### The lattice parameter a, density of states near the Fermi level and density of crystals with the rock-salt structure

The following table gives calculated values for 17 crystals with the rock-salt structure: the lattice parameter a, density of states near the Fermi level and density, obtained with SCAN in VASP.

| crystal | a (Å) | DOS within 0.2 eV of the Fermi level (states/eV per atom) | density (g/cm³) |
|---|---|---|---|
| NbC | 4.47 | 0.350 | 7.8 |
| YSe | 5.75 | 0.490 | 5.9 |
| TiC | 4.32 | 0.129 | 4.9 |
| InTe | 6.22 | 0.458 | 6.7 |
| CdTe | 6.06 | 0.439 | 7.2 |
| InSe | 5.86 | 0.483 | 6.4 |
| CdO | 4.72 | 0.077 | 8.1 |
| SnP | 5.56 | 0.299 | 5.8 |
| HfN | 4.50 | 0.291 | 14.1 |
| ZrGe | 5.43 | 0.226 | 6.8 |
| InS | 5.62 | 0.468 | 5.5 |
| TiSi | 5.08 | 0.244 | 3.9 |
| SiC | 4.02 | 0.102 | 4.1 |
| TaC | 4.45 | 0.301 | 14.6 |
| InBi | 6.24 | 0.616 | 8.8 |
| TaN | 4.38 | 0.397 | 15.4 |
| TiGe | 5.13 | 0.261 | 5.9 |

Comparing the density with the density of states near the Fermi level, no clear pattern appears in these data. A mean density of 4.9 g/cm³ is found for the 3 crystals that contain titanium, against 8.4 g/cm³ for the remaining ones.